**Table of volume per atom and density for crystals of space group Amm2**

Using VASP and PBE, we obtained the volume per atom and density of 10 crystals of space group Amm2, listed in the table that follows. The mean atomic mass listed alongside is simply derived from each formula.

```
crystal   volume per atom (Å³)  mean atomic mass (u)  density (g/cm³)
RbH3                      16.8                    22             2.18
ScAl4N                    19.9                    28             2.32
ScAl3                     17.3                    31             3.02
TiMoSi6                   14.7                    39             4.42
Al3Si2I                   23.7                    44             3.09
Al3BAs4                   21.1                    49             3.85
HfNbF3                    14.7                    66             7.41
Ga3InAs4                  25.2                    78             5.13
ErSc2Sb3                  24.8                   104             6.95
FePt                      14.0                   125            14.92
```

The density and the volume per atom vary largely independently of each other across the table. The density follows directly from two quantities: the mean atomic mass and the volume per atom. Their ratio, taken in u per Å³ and multiplied by 1.6605, gives g/cm³.